**Crystals of two elements: elastic constant C11 and bulk modulus**

Below are the elastic constant C11 and bulk modulus of 10 crystals of two elements. All values were calculated with PBEsol using VASP.

```json
[
  {"crystal": "Li2Te", "structure": "antifluorite", "C11 (GPa)": 48.20, "bulk modulus (GPa)": 27.47},
  {"crystal": "CuBr", "structure": "zinc blende", "C11 (GPa)": 63.86, "bulk modulus (GPa)": 54.69},
  {"crystal": "Al3Cd", "structure": "P-6m2", "C11 (GPa)": 105.76, "bulk modulus (GPa)": 75.08},
  {"crystal": "LaP", "structure": "NiAs type", "C11 (GPa)": 114.06, "bulk modulus (GPa)": 71.62},
  {"crystal": "Cd2Pt", "structure": "antifluorite", "C11 (GPa)": 118.86, "bulk modulus (GPa)": 98.34},
  {"crystal": "GaAs", "structure": "Pa-3", "C11 (GPa)": 123.73, "bulk modulus (GPa)": 68.13},
  {"crystal": "GaFe3", "structure": "Fm-3m", "C11 (GPa)": 229.98, "bulk modulus (GPa)": 202.33},
  {"crystal": "CuPd3", "structure": "I4/mmm", "C11 (GPa)": 231.90, "bulk modulus (GPa)": 193.66},
  {"crystal": "Cr3B2", "structure": "P4/mbm", "C11 (GPa)": 621.91, "bulk modulus (GPa)": 321.23},
  {"crystal": "MoC", "structure": "rock salt", "C11 (GPa)": 728.95, "bulk modulus (GPa)": 362.15}
]
```

As a rule, a higher bulk modulus goes with a higher elastic constant C11 in this table, though not in every case. Al3Cd and GaAs go against this tendency. The bulk modulus of Al3Cd is higher (75.08 GPa against 68.13 GPa), but its elastic constant C11 is lower (105.76 GPa against 123.73 GPa). The highest bulk modulus in the table belongs to MoC (362.15 GPa), the lowest to Li2Te (27.47 GPa).